Listed are 9 bismuth-doped crystals that contain tungsten and their change in volume per atom, substitution energy and distance to the site's neighbours. The calculations used PET-OMat-S and were carried out in UPET 0.3.1.

```
crystal    crystal structure                                                                 defect  change in volume (%)  substitution energy (eV)  mean distance to neighbours (Å)
TiW2CN2                P-6m2                                             Bi-doped, cell of 24 atoms                 4.194                      7.61                           2.3958
TaW3Si8               I4/mmm                                             Bi-doped, cell of 24 atoms                 4.139                      3.87                           2.7845
WMo3N4                 P-3m1                                             Bi-doped, cell of 32 atoms                 3.796                      5.50                           2.4438
WSiGe                   I4mm                                             Bi-doped, cell of 27 atoms                 3.159                      2.97                           2.8005
TaWMoN3                   R3  Bi-doped, +0.75% biaxial strain in the (0001) plane, cell of 24 atoms                 3.055                      4.66                           2.4520
ZrWN2                  P-6m2                                             Bi-doped, cell of 32 atoms                 2.584                      7.79                           2.3121
Ta2WMo2C5               P3m1                                             Bi-doped, cell of 40 atoms                 2.473                      7.68                           2.4256
TaW5Mo2                   Pm                                             Bi-doped, cell of 32 atoms                 1.332                      3.53                           2.8478
W                        bcc                                             Bi-doped, cell of 32 atoms                 1.266                      3.95                           2.8492
```

There is a broad trend in the table. A higher substitution energy tends to go with a smaller distance to the site's neighbours, though not in every case. Bi-doped W and Bi-doped WSiGe go against this. Although Bi-doped W has the higher substitution energy of the two (3.95 eV and 2.97 eV), its distance to the site's neighbours of 2.8492 Å is larger than the 2.8005 Å of Bi-doped WSiGe. The substitution energy ranges from 2.97 eV for Bi-doped WSiGe to 7.79 eV for Bi-doped ZrWN2. The defects carry no charge. Atoms removed or added are exchanged with the pure elements.